### Mean nearest-neighbour distance and formation energy across a set of crystals of three elements

We take 13 crystals of three elements and compare their mean nearest-neighbour distance and formation energy, calculated with r2SCAN+SOC using the unnamed code.

\begin{tabular}{lrr}
\hline
crystal & mean nearest-neighbour distance (Å) & formation energy (eV/atom) \\
\hline
Lu2BiN (P4/nmm) & 2.44 & -1.43 \\
Ta5Mo3N8 (Amm2) & 2.19 & -0.88 \\
Lu2BiAs (P4/nmm) & 2.77 & -0.86 \\
Hf2TaN (Cmmm) & 2.20 & -0.85 \\
Ti3Al3C5 (P6\_3/mmc) & 2.05 & -0.65 \\
Ta2GaC (R3m) & 2.33 & -0.61 \\
ZnHgS2 (P6\_3mc) & 2.38 & -0.59 \\
Nb2AlC (R-3m) & 2.36 & -0.51 \\
Al3InSe4 (Pm-3m) & 2.79 & -0.41 \\
W2MoN3 (I4/mmm) & 2.12 & -0.11 \\
Ti3SnC4 (P-43m) & 2.06 & -0.06 \\
TaWGe (P4/nmm) & 2.63 & -0.04 \\
AlCu5Hg2 (I4/mmm) & 2.57 & 0.00 \\
\hline
\end{tabular}

- Al3InSe4 has the largest mean nearest-neighbour distance in the table, 2.79 Å, while Ti3Al3C5 has the smallest, 2.05 Å.
- Plot mean nearest-neighbour distance against formation energy for this set and you get a scatter without an obvious trend.
- Same formation energy roughly, -0.86 eV/atom for Lu2BiAs and -0.85 eV/atom for Hf2TaN, but a clear gap in mean nearest-neighbour distance, 2.77 Å against 2.20 Å.